# Overview of formation energy, density and volume per atom in crystals of three elements

This page collects the formation energy, density and volume per atom of 13 crystals of three elements, as calculated with OFR2 in VASP 6.6.1. The mean atomic mass was worked out from the formula of each crystal, not from the calculations.

| crystal | structure | formation energy (eV/atom) | density (g/cm³) | mean atomic mass (u) | volume per atom (Å³) |
|---|---|---|---|---|---|
| B2PN | Pmn2_1 | -0.41 | 3.168 | 17 | 8.7 |
| Ti2N2O | Cmc2_1 | -1.99 | 2.846 | 28 | 16.3 |
| Ti5C2N3 | P-6m2 | -1.10 | 5.037 | 31 | 10.1 |
| SnSiO4 | P4_122 | -1.90 | 2.639 | 35 | 22.1 |
| Al2AsP | P-6m2 | -0.34 | 3.913 | 40 | 17.0 |
| Ca3GaO | Pm-3m | -1.41 | 3.211 | 41 | 21.3 |
| Mg5Se4S | Immm | -1.37 | 4.027 | 47 | 19.4 |
| CsNa2As | Heusler | -0.35 | 3.813 | 63 | 27.6 |
| Mo2AsC | Pmm2 | -0.04 | 8.772 | 70 | 13.2 |
| CsNa2Sb | Heusler | -0.45 | 3.970 | 75 | 31.4 |
| Zr2InN | P6_3/mmc | -1.25 | 7.513 | 78 | 17.2 |
| GaInAs2 | P3m1 | -0.31 | 5.498 | 84 | 25.2 |
| Lu2GeTe | I-42d | -0.61 | 6.611 | 138 | 34.5 |

The volume per atom ranges from 8.7 Å³ for B2PN up to 34.5 Å³ for Lu2GeTe. On the whole, crystals with a larger volume per atom also have a higher mean atomic mass, though the trend is not strict. One exception is SnSiO4 against Mo2AsC: SnSiO4 has the larger volume per atom (22.1 Å³ against 13.2 Å³), yet its mean atomic mass is lower, at 35 u compared with 70 u. The 4 crystals that contain nitrogen have a mean volume per atom of 13.1 Å³, compared with 23.5 Å³ for the rest.